**Calculated density and volume per atom across crystals that contain zinc**

Calculations with PET-OMat-S+D3(BJ) in UPET 0.3.1 supply the density and volume per atom of 6 crystals that contain zinc, which the following table sets side by side. The mean atomic mass does not come from the calculations. It follows directly from the chemical formula.

| crystal | structure | density (g/cm³) | mean atomic mass (u) | volume per atom (Å³) |
|---|---|---|---|---|
| ZnCl2 | Pna2_1 | 3.050 | 45.43 | 24.74 |
| ZnBeSe2 | P3m1 | 4.912 | 58.08 | 19.63 |
| Zn2CdHgS4 | Cm | 5.310 | 71.50 | 22.36 |
| Mg2Zn2SiGeO8 | Cm | 4.181 | 29.15 | 11.58 |
| Zn2TeS | P-4m2 | 5.103 | 72.60 | 23.63 |
| Mg3ZnO4 | R-3m | 4.421 | 25.29 | 9.50 |

Crystals with a larger volume per atom mostly have a higher mean atomic mass as well. Compare ZnCl2 with Zn2CdHgS4. The volume per atom is larger for ZnCl2, 24.74 Å³ against 22.36 Å³, and still the mean atomic mass of ZnCl2 is lower: 45.43 u against 71.50 u. The volume per atom ranges from 9.50 Å³ for Mg3ZnO4 up to 24.74 Å³ for ZnCl2.